Density and lattice parameter a for a set of crystals of space group P-3m1 that contain sulfur

For 13 crystals of space group P-3m1 that contain sulfur, the table gives density and lattice parameter a. The values come from PET-OMAD-S+D3(BJ) calculations run in UPET. The mean atomic mass is not a calculated result. It follows from the formula.

| crystal | mean atomic mass (u) | density (g/cm³) | a (Å) |
|---|---|---|---|
| WTeS | 114.5 | 9.690 | 3.2805 |
| W2Se3S | 106.1 | 9.656 | 3.2058 |
| WSeS | 98.3 | 9.231 | 3.1765 |
| MoTeS | 85.2 | 7.293 | 3.2750 |
| Mo2Se3S | 76.8 | 7.072 | 3.2004 |
| MoSeS | 69.0 | 6.572 | 3.1697 |
| BaAg2S2 | 83.4 | 6.320 | 4.2406 |
| La2SO2 | 68.4 | 5.994 | 3.9268 |
| In2S3 | 65.2 | 5.113 | 3.7537 |
| LiGaS2 | 35.2 | 3.767 | 3.4672 |
| BaNa2S2 | 49.5 | 3.252 | 4.4781 |
| Al2SeS | 41.2 | 3.131 | 3.5991 |
| K2BaS2 | 55.9 | 3.076 | 4.7336 |

Of all entries, K2BaS2 has the largest lattice parameter a (4.7336 Å) and MoSeS the smallest (3.1697 Å). On the whole, lattice parameter a runs against density: where the density is higher, the lattice parameter a tends to be smaller. WTeS and MoSeS go against this: WTeS has the higher density of the two (9.690 g/cm³ against 6.572 g/cm³), yet its lattice parameter a is larger, 3.2805 Å against 3.1697 Å.